**Computed volume per atom and density for a set of crystals that contain oxygen**

We compute the volume per atom and density of 15 crystals that contain oxygen with SevenNet-l3i5, using SevenNet 0.13.0, and collect the results in the table below. The mean atomic mass does not come from the calculations but follows directly from the formula.

```
crystal                    volume per atom (Å³)  density (g/cm³)  mean atomic mass (u)
NaCNO (R3m)                                14.8              1.8                  16.3
Si2CO6 (C222)                              11.8              2.6                  18.2
Sr2MgSi2O7 (P-42_1m)                       14.3              3.6                  30.6
MnBO3 (R-3c)                                9.5              4.0                  22.7
KYMn2O6 (P-6m2)                            12.3              4.5                  33.4
MgZnCdO3 (P1)                              13.8              5.0                  41.7
SrCaNb2O6 (P4/mmm)                         13.5              5.0                  41.0
Mg2Zn3O5 (C2/m)                            10.0              5.4                  32.5
K3Ta2NbO9 (P4/mmm)                         13.2              6.0                  47.7
NaTaO3 (cubic perovskite)                  12.6              6.6                  50.4
Ba2TaFeO6 (P4/mmm)                         13.9              7.2                  60.7
LiTa2CuO6 (R3)                             11.1              7.9                  52.8
CaIrO3 (Cmcm)                              11.7              8.0                  56.1
HfO2 (Pca2_1)                              11.3             10.3                  70.2
Hf3O (R-3c)                                17.5             13.1                 137.9
```

Across the table, the volume per atom gives no clear indication of the density. To convert, we divide the mean atomic mass in u by the volume per atom in Å³ and multiply by 1.6605, which yields the density in g/cm³. Of all entries, Hf3O shows the largest volume per atom, at 17.5 Å³, while MnBO3 shows the smallest volume per atom, at 9.5 Å³. The density separates Si2CO6 (2.6 g/cm³) from CaIrO3 (8.0 g/cm³), even though their volume per atom nearly matches (11.8 Å³ and 11.7 Å³).

These calculations do not show whether all of these crystals can be made, and some of them exist only on paper.